Table of band gap and effective electron mass for a set of crystals that contain titanium

This report covers 6 crystals that contain titanium. Their band gap and effective electron mass were obtained from r2SCAN calculations carried out in VASP 6.6.1 and are given in the following table. The geometries were not relaxed in the present calculations. They had been relaxed earlier with PBEsol. The mean atomic mass is given by the composition and is therefore independent of the calculations reported here.

| crystal | structure | band gap (eV) | mean atomic mass (u) | electron mass (mₑ) |
|---|---|---|---|---|
| Ti3SnO8 | P-4 | 4.178 | 32.5 | 1.8 |
| Zr2HfTiO8 | C222 | 3.480 | 44.7 | 0.9 |
| BaSrZrTiO6 | F-43m | 2.852 | 46.0 | 0.6 |
| Sr2TiPbO6 | I4/m | 2.170 | 52.6 | 0.4 |
| TiSnPb2O6 | I4/m | 2.728 | 67.7 | 0.4 |
| TiRuBi2O6 | R3 | 0.542 | 66.3 | 0.3 |

A larger band gap is, for the most part, accompanied by a larger effective electron mass.